**Point defects in crystals that contain yttrium: distance to the site's neighbours and change in volume per atom**

The following table gives the distance to the site's neighbours and change in volume per atom for 11 point defects in crystals that contain yttrium. Every entry is the result of a PET-OMat-S calculation performed with UPET 0.3.1.

| crystal | crystal structure | defect | mean distance to neighbours (Å) | change in volume (%) |
|---|---|---|---|---|
| Y2Sc5InN8 | Cmmm | 25% Zr | 2.235 | -1.426 |
| YSb | rock salt | Se-doped, cell of 32 atoms | 3.063 | -1.074 |
| YAuGe | P6_3mc | Lu-doped, cell of 24 atoms | 3.227 | -0.558 |
| Y2Sc5N7 | R-3m | 14.3% O | 2.382 | -0.450 |
| YRh | CsCl type | 12.5% Ir | 2.966 | -0.058 |
| YSc5N6 | C2/m | Zr-doped, cell of 36 atoms | 2.253 | 0.248 |
| YSc4N5 | Immm | Zr-doped, cell of 30 atoms | 2.268 | 0.282 |
| YCo5 | P6/mmm | 3.33% Zn | 2.467 | 0.601 |
| RbYS2 | R-3m | Cs-doped, cell of 28 atoms | 3.389 | 1.041 |
| YGa2 | P6/mmm | 12.5% Sn | 2.597 | 3.223 |
| Y2O3 | P-3m1 | 3.7% As | 2.682 | 5.727 |

The distance to the site's neighbours gives little indication of the change in volume per atom here. The two do not appear to be related in any clear way. Of the crystals in the table, Y2O3 with 3.7% As has the largest change in volume per atom, 5.727 %, and Y2Sc5InN8 with 25% Zr the smallest, -1.426 %.